### Films that contain nickel: surface energy and mean nearest-neighbour distance

This table brings together 6 films that contain nickel and their surface energy and mean nearest-neighbour distance. The numbers come from EAM calculations run in LAMMPS 22 Jul 2025.

| crystal | crystal structure | film | surface energy (J/m²) | mean nearest-neighbour distance (Å) |
|---|---|---|---|---|
| Co2NiPt3(100) | C2/m | 6.5 Å | 2.32 | 2.5651 |
| NiMo2(101) | I4/mcm | 3.7 Å | 2.25 | 2.5311 |
| Ni5Pt(110) | Pmmm | 4.2 Å | 2.08 | 2.5006 |
| Fe2Ni5(100) | C2/m | 5.0 Å | 1.99 | 2.4157 |
| Al3Ni2(10-11) | R-3m | 9.5 Å | 1.55 | 2.4361 |
| NiAu2Pd(110) | P4/mmm | 4.1 Å | 1.34 | 2.5991 |

Looking down the mean nearest-neighbour distance column, the largest value belongs to NiAu2Pd(110) (2.5991 Å) and the smallest to Fe2Ni5(100) (2.4157 Å). Knowing the surface energy of a crystal here tells you little about its mean nearest-neighbour distance.